**Minimum direct gaps for crystals of two elements**

The table below gives calculated minimum direct gaps for 14 crystals of two elements, obtained with revPBE as implemented in FLEUR MaX-R8.1. Before these calculations, all geometries had been optimised using PBE. The mean atomic mass is not a calculated result. It follows directly from the chemical formula.

| crystal | mean atomic mass (u) | minimum direct gap (eV) |
|---|---|---|
| Al2O3 (C2/m) | 20.39 | 4.842 |
| CdTe (wurtzite) | 120.00 | 0.756 |
| CaSe (rock salt) | 59.52 | 3.075 |
| TiO2 (P4_2/mnm) | 26.62 | 1.861 |
| Li2O (antifluorite) | 9.96 | 5.299 |
| SiC (P6_3mc) | 20.05 | 3.136 |
| SiO2 (rutile) | 20.03 | 5.097 |
| K2S (antifluorite) | 36.75 | 2.765 |
| Si2Ge (P-3m1) | 42.93 | 1.151 |
| K2Te (antifluorite) | 68.60 | 2.426 |
| SiGe (R-3m) | 50.36 | 0.435 |
| HfO2 (I4_1/amd) | 70.16 | 4.732 |
| CdSe (zinc blende) | 95.69 | 0.619 |
| Li2O (Pn-3m) | 9.96 | 3.259 |

In most cases, the entries with a larger minimum direct gap are those with a lower mean atomic mass. One counter-example is HfO2, whose minimum direct gap of 4.732 eV is larger than the 1.861 eV of TiO2. Even so, its mean atomic mass is higher, at 70.16 u compared with 26.62 u.